Calculations with PBE+D3(BJ), performed in GPAW, provide the gap between filled and empty levels and maximum shift of a host atom of 11 tellurium vacancies, which are shown in the table.

| crystal | crystal structure | defect | gap between filled and empty levels (eV) | max. shift of a host atom (Å) |
|---|---|---|---|---|
| Te | P3_121 | Te vacancy, cell of 26 atoms | 0.00 | 0.2 |
| GaTlGe2Te2 | R3m | Te vacancy (next to 3 Tl), cell of 23 atoms | 0.00 | 1.2 |
| Ga2TeSe | Cm | Te vacancy (site 1 of 3), cell of 35 atoms | 0.67 | 0.5 |
| Mo4Te2Se3S3 | Pm | Te vacancy (site 1 of 2), cell of 23 atoms | 0.18 | 0.1 |
| InTe | R3m | Te vacancy (site 2 of 2), +1.2% biaxial strain in the (0001) plane, cell of 27 atoms | 0.03 | 0.5 |
| Ga8Te3Se3S2 | P3m1 | Te vacancy (site 1 of 3), cell of 47 atoms | 0.37 | 0.6 |
| WMo3Te2Se3S3 | Pm | Te vacancy (next to 1 Mo and 2 W), cell of 23 atoms | 0.45 | 0.1 |
| Ga4TeSe2S | P3m1 | Te vacancy, cell of 31 atoms | 0.32 | 0.3 |
| GaIn3Te2Se2 | P3m1 | Te vacancy (site 1 of 2), cell of 31 atoms | 0.19 | 0.4 |
| Mo2TeSe3 | Pmm2 | Te vacancy, cell of 23 atoms | 0.21 | 0.1 |
| W2TeS3 | P3m1 | Te vacancy, cell of 23 atoms | 0.40 | 0.1 |

In this table, the gap between filled and empty levels and the maximum shift of a host atom show no clear relation to each other. Averaged over the 7 crystals that contain selenium, the gap between filled and empty levels is 0.34 eV. For the remaining crystals the mean is 0.11 eV.